### Band gaps across crystals that contain tin

Here are 9 crystals that contain tin. We calculated their band gaps with PBE+D3, using GPAW 26.7.0. Before these runs, the structures had already been relaxed, using PBE. The mean atomic mass isn't a calculated result. It follows straight from the formula.

```
crystal      structure  band gap (eV)  mean atomic mass (u)
SiGe2SnO8          P-1           1.24                  35.0
Sn4TeSeS6           Cm           0.32                  72.8
Cs2SnI6          Fm-3m           0.26                 127.3
Ba3SiGe2Sn3        R32           0.00                 104.6
Rb2SnBr6         Fm-3m           1.27                  85.5
Si2SnO6           C222           3.19                  30.1
Si2GeSn2CN8         Pm           1.05                  35.0
Sn2SeS3           Ima2           0.83                  68.8
ZnHgSnTe3         P3m1           0.46                 127.9
```

Which crystal has the largest band gap? That's Si2SnO6, at 3.19 eV. The smallest belongs to Ba3SiGe2Sn3, at 0.00 eV. Put the band gap next to the mean atomic mass. Mostly, when one goes up, the other goes down. But look at Rb2SnBr6 and Si2GeSn2CN8. Rb2SnBr6 has the larger band gap, 1.27 eV against 1.05 eV. Yet its mean atomic mass is higher: 85.5 u against 35.0 u.